Calculated volume per atom, maximum zone-centre phonon frequency without LO shift, minimum optical phonon frequency and formation energy of crystals of space group Pm that contain carbon

Here we give the volume per atom, maximum zone-centre phonon frequency without LO shift, minimum optical phonon frequency and formation energy of 14 crystals of space group Pm that contain carbon. The values come from PET-MAD-S 1.6 calculations in UPET 0.3.1.

| crystal | volume per atom (Å³) | max. phonon at Γ, no LO shift (cm⁻¹) | min. optical phonon at Γ (cm⁻¹) | formation energy (eV/atom) |
|---|---|---|---|---|
| Si2Pb3C3 | 21.743 | 1829.80 | 37 | 0.782 |
| NbMo3C2N2 | 10.631 | 631.34 | 147 | −0.403 |
| ScRh6Se2C2 | 14.464 | 718.58 | 51 | −0.215 |
| Si2Sn3C3 | 16.843 | 845.06 | 101 | 0.591 |
| HfSiC2 | 12.401 | 899.54 | 53 | −0.294 |
| Sn2CN4 | 12.748 | 1302.46 | −681 | 0.666 |
| Ta2WCN2 | 11.374 | 742.04 | 144 | −0.695 |
| Ga5In3C6 | 14.505 | 725.15 | 56 | 0.670 |
| Ta8CN7 | 13.108 | 722.16 | 55 | −0.870 |
| Nb3GeSnC3 | 16.940 | 734.49 | 49 | 0.294 |
| Ga5Tl3C6 | 15.485 | 655.11 | −40 | 0.963 |
| NbW2CN2 | 11.242 | 715.05 | 131 | −0.437 |
| NbV2CN2 | 10.364 | 712.44 | 219 | −0.836 |
| Si2Ge9C5 | 16.443 | 1429.05 | 49 | 0.642 |

NbV2CN2 has the highest minimum optical phonon frequency in the table, 219 cm⁻¹. Sn2CN4 has the lowest, −681 cm⁻¹. The table shows a trend. When the formation energy is higher, the minimum optical phonon frequency is mostly lower.

Compare NbMo3C2N2 and Ta8CN7: formation energy −0.403 eV/atom and −0.870 eV/atom, minimum optical phonon frequency 147 cm⁻¹ and 55 cm⁻¹. Here the crystal with the higher formation energy has the higher minimum optical phonon frequency, against the trend. The mean minimum optical phonon frequency is −177 cm⁻¹ for the 3 crystals that contain tin, and 82 cm⁻¹ for the rest. Sn2CN4 and Ga5In3C6 are close in formation energy, with 0.666 eV/atom and 0.670 eV/atom. In minimum optical phonon frequency they are far apart, at −681 cm⁻¹ and 56 cm⁻¹. Look for negative numbers in the frequency column. Each one is an imaginary frequency. A structure with such a frequency is not stable in this form.